Status of the density, mean nearest-neighbour distance and formation energy calculations for crystals of space group I-42m

So far I have finished 9 crystals of space group I-42m. The table shows their density, mean nearest-neighbour distance and formation energy, all calculated with PET-OMat-S in UPET 0.3.1.

```
crystal     density (g/cm³)  mean nearest-neighbour distance (Å)  formation energy (eV/atom)
Rb3NbSe4               2.94                               2.8016                      -1.050
AlGa2InP4              3.80                               2.4057                      -0.416
In3TlS4                5.29                               2.7353                      -0.297
ZnGa2SiN4              5.39                               1.8529                      -0.670
CoCu2SnSe4             5.55                               2.4321                      -0.236
ZnGa2GeN4              5.90                               1.9277                      -0.380
ZnGa2SnN4              6.15                               2.0055                      -0.250
SrLi4Pb3N4             6.24                               2.1666                      -0.025
CdAu2GeTe4             6.91                               2.7325                      -0.151
```

Among these results, Rb3NbSe4 has the lowest formation energy (-1.050 eV/atom) and SrLi4Pb3N4 the highest formation energy (-0.025 eV/atom). On the whole, a higher density is mostly found in the crystals whose formation energy is higher. I note an exception in AlGa2InP4 compared with ZnGa2SiN4: its formation energy is higher (-0.416 eV/atom versus -0.670 eV/atom), while its density is lower (3.80 g/cm³ versus 5.39 g/cm³).